Each row gives the calculated change in volume per atom, density of states near the Fermi level and distance to the site's neighbours for one of 7 point defects in crystals that contain niobium. The calculations used PBEsol, run in Quantum ESPRESSO 7.5.

| crystal | crystal structure | defect | change in volume (%) | DOS within 0.4 eV of the Fermi level (states/eV per atom) | mean distance to neighbours (Å) |
|---|---|---|---|---|---|
| Nb2N | P-31m | 16.7% Ta | -0.099 | 0.41 | 2.1365 |
| Ti3Nb3Al2C4 | P3m1 | 11.1% Sc | 1.135 | 0.31 | 2.2008 |
| TaNbCN | Pm | 25% O | -0.606 | 0.35 | 2.2564 |
| Ta4NbC5 | R-3m | 20% B | 1.675 | 0.32 | 2.2614 |
| Hf5Nb3C8 | P4/mmm | 12.5% P | 5.621 | 0.27 | 2.4010 |
| NbAl3 | I4/mmm | Ta-doped, cell of 36 atoms | -0.048 | 0.15 | 2.8118 |
| NbAl | Cmmm | 16.7% Zn | -0.869 | 0.54 | 2.8492 |

- At the two ends of the range in density of states near the Fermi level stand NbAl with 16.7% Zn, with 0.54 states/eV per atom, and Ta-doped NbAl3, with 0.15 states/eV per atom.
- Crystals with a higher density of states near the Fermi level tend to have a smaller change in volume per atom.
- Compare Ta4NbC5 with 20% B and Ta-doped NbAl3. The density of states near the Fermi level is higher for Ta4NbC5 with 20% B (0.32 states/eV per atom) than for Ta-doped NbAl3 (0.15 states/eV per atom), while the change in volume per atom is larger for Ta4NbC5 with 20% B (1.675 %) than for Ta-doped NbAl3 (-0.048 %).